# Crystals of space group Fmmm that contain sulfur and their calculated lattice parameter a, lattice parameter b and formation energy

The lattice parameter a, lattice parameter b and formation energy given here for 8 crystals of space group Fmmm that contain sulfur were obtained by calculation, with PET-MAD-S 1.6 as the method and UPET as the code.

```
crystal     a (Å)  b (Å)  formation energy (eV/atom)
Ga2TeS       6.45  11.12                       -0.38
Cs2Pd2PtS4   6.37  10.80                       -0.92
Mg2SeS       7.56  10.69                       -1.58
Hg2TeS       7.41   9.09                        0.11
In2TeS       7.02  11.74                       -0.47
Cs2Pt3S4     6.48  10.93                       -0.92
Cs2Pd3S4     6.36  10.66                       -0.92
Al2TeS       6.26  10.99                       -0.40
```

Within this set of crystals, the lattice parameter a does not depend on the lattice parameter b in any evident manner. Looking at the lattice parameter b column, In2TeS stands at the top with 11.74 Å, whereas Hg2TeS, at 9.09 Å, has the smallest lattice parameter b of the table.